Results for crystals that contain arsenic: minimum direct gap, volume per atom and effective hole mass

Here we collect 9 crystals that contain arsenic and their minimum direct gap, volume per atom and effective hole mass. Every value was calculated with SCAN, using VASP.

```
crystal,structure,minimum direct gap (eV),volume per atom (Å³),hole mass (mₑ)
AlAs,zinc blende,2.5,22.807,0.26
NaLi2As,Heusler,2.3,16.220,0.32
Ag3AsSe3,R3c,1.3,23.597,0.47
AlAuAsCl,R3m,1.2,24.692,0.37
NbGeAsO6,P312,1.1,12.237,0.58
AlIn4AsP4,Imm2,1.1,24.868,0.19
AlInAs2,P-4m2,1.1,25.336,0.16
GaIn4AsP4,Imm2,0.8,24.896,0.15
B5SbAs2P2,Imm2,0.6,13.603,0.26
```

On the whole, the effective hole mass and the volume per atom move in opposite directions: a larger effective hole mass tends to come with a smaller volume per atom. The trend breaks for Ag3AsSe3 and B5SbAs2P2. Ag3AsSe3 has an effective hole mass of 0.47 mₑ and B5SbAs2P2 one of 0.26 mₑ, yet the volume per atom is 23.597 Å³ for Ag3AsSe3 and 13.603 Å³ for B5SbAs2P2, so larger for Ag3AsSe3. Likewise, AlAuAsCl has the larger effective hole mass when set against AlAs (0.37 mₑ and 0.26 mₑ), yet its volume per atom is larger, with 24.692 Å³ for AlAuAsCl and 22.807 Å³ for AlAs. If we split the table, the 4 crystals that contain aluminium average 24.426 Å³ in volume per atom, and the remaining ones 18.111 Å³.